## Table of distance to the site's neighbours and change in volume per atom, point defects in crystals that contain silicon

We calculated distance to the site's neighbours and change in volume per atom for 15 point defects in crystals that contain silicon. The runs used PET-MAD-S 1.6 in UPET. Results are in the table.

| crystal | crystal structure | defect | mean distance to neighbours (Å) | change in volume (%) |
|---|---|---|---|---|
| SiC | R-3m | 12.5% Ga | 1.995 | 2.5 |
| Si2Ge3Sn2C | Pmm2 | 12.5% Ga | 2.145 | -1.7 |
| ZrCo2Si2 | I4/mmm | Al-doped, cell of 25 atoms | 2.310 | 0.9 |
| Si7Ge | Amm2 | As-doped, cell of 32 atoms | 2.426 | -0.2 |
| SiGe2 | P3m1 | 25% Ga | 2.446 | 1.3 |
| Si5Ge | Cmc2_1 | Al-doped, cell of 36 atoms | 2.452 | 0.7 |
| NiSi2 | fluorite | In-doped, cell of 24 atoms | 2.456 | 3.4 |
| SrSi2 | P4_132 | As-doped, cell of 24 atoms | 2.520 | 1.2 |
| Si3Ge5 | P3m1 | Sb-doped, cell of 32 atoms | 2.612 | 1.8 |
| TaIrSi | Pnma | 25% Ga | 2.617 | 1.5 |
| PtIrSiGe | Pm | 25% Al | 2.646 | 0.6 |
| PtSi | Pnma | 6.25% Pd, −2% biaxial strain in the (001) plane | 2.650 | 0.0 |
| HfTiSi2 | Pmn2_1 | Al-doped, cell of 32 atoms | 2.673 | 0.7 |
| NbSi2 | P6_422 | Ta-doped, cell of 27 atoms | 2.694 | -0.2 |
| Si5Ge6Pb | P3m1 | 20% Bi | 2.751 | 9.5 |

The change in volume per atom of Si5Ge6Pb with 20% Bi is the largest in the set (9.5 %). The change in volume per atom of Si2Ge3Sn2C with 12.5% Ga is the smallest (-1.7 %). Knowing the change in volume per atom of a crystal in this table does not help predict its distance to the site's neighbours.